The table below lists the formation energy and band gap of 8 crystals of space group C2. All values were calculated with PBEsol in GPAW.

| crystal | formation energy (eV/atom) | band gap (eV) |
|---|---|---|
| Si2SnO6 | -2.296 | 3.4 |
| Sc4ZnCdSe8 | -1.132 | 1.8 |
| Al3InHg2Te8 | -0.321 | 0.9 |
| Ti4Ni5SiGe2 | -0.445 | 0.0 |
| ZrNiSi2Ge2 | -0.191 | 0.0 |
| Zn2Pb2As3P | 0.006 | 0.0 |
| In2CoAuSn6 | -0.116 | 0.0 |
| LuSbAs | -0.753 | 0.0 |

Crystals with a larger band gap mostly have a lower formation energy, though this is a tendency and not a strict rule. The trend does not hold for Al3InHg2Te8 and LuSbAs. The band gap is 0.9 eV for Al3InHg2Te8 and 0.0 eV for LuSbAs, while the formation energy is -0.321 eV/atom and -0.753 eV/atom respectively, so the formation energy of Al3InHg2Te8 is higher. Of all the crystals listed, Zn2Pb2As3P has the highest formation energy, at 0.006 eV/atom. The lowest value belongs to Si2SnO6, at -2.296 eV/atom.